Quantum ESPRESSO was used with PBEsol to calculate the lattice parameter c and band gap of the 13 crystals of space group Pmn2_1 that contain arsenic tabulated below. Mean atomic masses are included for reference and are derived from the formulae, not from the calculations.

| crystal | c (Å) | band gap (eV) | mean atomic mass (u) |
|---|---|---|---|
| InPt2As | 6.09 | 0.0 | 144.98 |
| GaIn2Sb2As | 6.21 | 0.0 | 102.97 |
| Ga2SbAs | 5.86 | 0.0 | 84.03 |
| GaInAs2 | 5.87 | 0.0 | 83.60 |
| AlInAs2 | 5.86 | 0.6 | 72.91 |
| Al2SbAs | 5.89 | 0.8 | 62.66 |
| FeAsCl | 4.85 | 0.4 | 55.41 |
| Mn2AsP | 5.87 | 0.0 | 53.94 |
| Cu3AsS4 | 6.08 | 0.0 | 49.23 |
| AgAsF4 | 7.47 | 2.1 | 43.13 |
| Ca6AsPN2 | 6.60 | 1.0 | 37.44 |
| B2AsN | 4.87 | 0.0 | 27.64 |
| Li3AsO4 | 4.97 | 4.2 | 19.97 |

Of the crystals listed, FeAsCl has the smallest lattice parameter c (4.85 Å) and AgAsF4 the largest (7.47 Å). No consistent link between lattice parameter c and mean atomic mass is apparent in these data. Although their lattice parameter c is almost identical, 6.09 Å for InPt2As and 6.08 Å for Cu3AsS4, the two differ markedly in mean atomic mass: 144.98 u against 49.23 u.